Using GPAW, the band gap, effective electron mass and effective hole mass of the 9 crystals that contain silver collected in this table were computed with WC. The geometries used here come from an earlier relaxation with r2SCAN. The column of mean atomic masses is derived from the formulas rather than computed.

```
crystal     structure  band gap (eV)  electron mass (mₑ)  mean atomic mass (u)  hole mass (mₑ)
AlGaAg2Te4        I-4          0.611               0.070                 102.9           0.163
NaIn2AgSe4        I-4          0.582               0.100                  84.5           0.269
CuAgBi2O4       P-6m2          0.395               0.411                  81.7           1.602
AlGaAg2Se4        I-4          0.668               0.088                  78.5           0.237
GaAg2BiS4       I-42m          0.578               0.616                  77.8           0.618
AlGaAg2S4       I-42m          0.967               0.172                  55.1           0.416
AlGaAg2S4         I-4          1.398               0.177                  55.1           0.575
Y2CuAgO4        P-6m2          2.176               0.772                  51.7           4.614
NbVAg2O6        Fm-3m          0.346               0.270                  45.6           1.589
```

Comparing the mean atomic mass with the band gap across the table reveals no systematic trend. Going down the group of the exchanged element, the band gap drops with every step (AlGaAg2S4 (I-4) 1.398 eV, AlGaAg2Se4 0.668 eV, AlGaAg2Te4 0.611 eV).

The band gaps reported here were obtained with WC, which usually gives smaller values than are measured. Calculations of this kind do not show whether all of these crystals can be made, and some of them exist only on paper.